# Table of densities of states near the Fermi level for crystals that contain rhenium

Listed below are 7 crystals that contain rhenium with their densities of states near the Fermi level. The values were calculated in GPAW 26.7.0 at the LDA level. All crystals were taken in structures that had already been relaxed with PBE. Unlike the other columns, the mean atomic mass followed directly from the chemical formula.

| crystal | DOS within 0.2 eV of the Fermi level (states/eV per atom) | mean atomic mass (u) |
|---|---|---|
| RhRe (P4/mmm) | 1.0 | 144.56 |
| ReMo (R-3m) | 0.9 | 141.08 |
| ScRe5Sn2C2 (I4/mmm) | 0.9 | 123.74 |
| Re5As4 (I4/m) | 0.7 | 136.75 |
| TaRe2Mo2P5 (Amm2) | 0.5 | 90.01 |
| CoRePb2O6 (I4/m) | 0.5 | 75.55 |
| VRe3P4 (Pmm2) | 0.4 | 91.68 |

Where the mean atomic mass was higher, the density of states near the Fermi level was usually higher too. One counterexample was VRe3P4, whose mean atomic mass of 91.68 u was higher than that of CoRePb2O6, at 75.55 u. Its density of states near the Fermi level, 0.4 states/eV per atom, was nevertheless lower than the 0.5 states/eV per atom found for CoRePb2O6.